Overview of crystals that contain copper with calculated shear modulus and Debye temperature

We calculate the shear modulus and Debye temperature of 7 crystals that contain copper with PET-OMAD-S, using UPET, and collect the values in the table below.

```
crystal,shear modulus (GPa),elastic Debye temperature (K)
Cu4I3Br (P-43m),15,184.7
ZrTiCu2 (Amm2),25,254.8
CuInS2 (I-42d),22,262.2
La2Al4Cu3Ag3 (Amm2),41,308.1
Cu2AgRu (P3m1),52,314.2
CuIr (R-3m),111,369.0
ZrCu2N2 (P-3m1),75,474.9
```

A higher Debye temperature tends to go with a higher shear modulus in this table. Counter to this tendency, the shear modulus of CuInS2 (22 GPa) is lower than that of ZrTiCu2 (25 GPa), even though the Debye temperature of CuInS2 is higher (262.2 K vs 254.8 K). The Debye temperature ranges from 184.7 K for Cu4I3Br to 474.9 K for ZrCu2N2.